Ionisation energy, electron affinity and minimum direct gap in films that contain gallium

VASP 6.6.1 calculations with SCAN provided the ionisation energy, electron affinity and minimum direct gap of the 18 films that contain gallium in the table. These calculations used structures relaxed in advance with r2SCAN.

| crystal | crystal structure | film | ionisation energy (eV) | electron affinity (eV) | minimum direct gap (eV) |
|---|---|---|---|---|---|
| GaInSb2(11-20) | R3m | 9.1 Å | 4.69 | 3.99 | 0.88 |
| AlGa2Sb2As(11-20) | P3m1 | 8.5 Å | 4.94 | 4.00 | 1.09 |
| GaAs(110) | zinc blende | 10.0 Å | 5.10 | 4.13 | 1.25 |
| AlGa2B3N6(010) | Cm | 4.3 Å | 5.14 | 4.10 | 1.04 |
| AlGa2As2P(010) | Cm | 5.9 Å | 5.49 | 4.91 | 0.98 |
| LiGaO2(010) | Pna2_1 | 9.6 Å | 6.77 | 3.51 | 3.26 |
| Ga2InSb3(100) | I-4m2 | 8.9 Å | 4.60 | 4.07 | 0.53 |
| Al3Ga2As5(11-20) | R3m | 4.0 Å | 5.71 | 3.66 | 2.24 |
| Ga2O3(0001) | R-3c | 9.0 Å | 7.07 | 3.67 | 3.45 |
| AlGa2Sb3(11-20) | P3m1 | 8.8 Å | 4.79 | 4.00 | 1.14 |
| Sr2TaGaO6(100) | I4/m | 11.1 Å | 6.12 | 2.42 | 3.71 |
| Al4GaAsP4(11-20) | R3m | 5.8 Å | 5.72 | 5.06 | 0.70 |
| GaAlAs2(100) | Pmn2_1 | 4.0 Å | 5.67 | 3.66 | 2.05 |
| Ga2InAs3(010) | Imm2 | 18.7 Å | 5.04 | 4.28 | 0.76 |
| Ga2SbAs(11-20) | P3m1 | 10.6 Å | 4.95 | 4.03 | 0.92 |
| AgGaS2(110) | I-42d | 6.1 Å | 6.19 | 3.87 | 2.33 |
| Al4GaSb5(100) | Imm2 | 4.4 Å | 5.28 | 3.72 | 1.60 |
| Al3Ga2Sb5(100) | Imm2 | 6.5 Å | 4.97 | 4.79 | 0.41 |

Crystals with a larger electron affinity generally have a smaller minimum direct gap. GaAs(110) departs from this tendency: its electron affinity is larger than that of GaInSb2(11-20) (4.13 eV against 3.99 eV), yet its minimum direct gap is larger (1.25 eV against 0.88 eV). Of the crystals listed, Sr2TaGaO6(100) has the largest minimum direct gap (3.71 eV) and Al3Ga2Sb5(100) the smallest (0.41 eV).